A table of densities of states near the Fermi level for crystals of space group Pm

Using r2SCAN in VASP, we calculated the densities of states near the Fermi level of 14 crystals of space group Pm, and the results are listed below. Structure relaxation was done separately, with PBE, ahead of the calculations reported here. The column for mean atomic mass is taken from the formula of each crystal, not from the calculations.

```
crystal	DOS within 0.2 eV of the Fermi level (states/eV per atom)	mean atomic mass (u)
YNbZnPt	0.798	110.57
Fe4CoNi4Pt	0.666	71.22
TaNb3P4	0.621	72.95
Ti2Ni2Si3Ge	0.580	46.25
Ti3MoSi4	0.544	43.99
TiNbTe2Se2	0.522	92.32
Zr3MoSi4	0.484	60.25
Ir4Si3Ge	0.465	115.72
VCo2Ni2Si3	0.445	46.31
Hf3MoSi4	0.376	92.97
Ti2NiPtSi4	0.317	57.73
CoNi3Si2Ge2	0.281	54.56
NiPt5SiGe2	0.242	134.16
TiWO5	0.049	44.53
```

For density of states near the Fermi level, the extremes are YNbZnPt (0.798 states/eV per atom), with the highest value, and TiWO5 (0.049 states/eV per atom), with the lowest value. Knowing the density of states near the Fermi level of a crystal in this set tells you little about its mean atomic mass. The series Ti3MoSi4 0.544 states/eV per atom, Zr3MoSi4 0.484 states/eV per atom, Hf3MoSi4 0.376 states/eV per atom swaps a single element for the next one down the same group, and the density of states near the Fermi level goes down each time.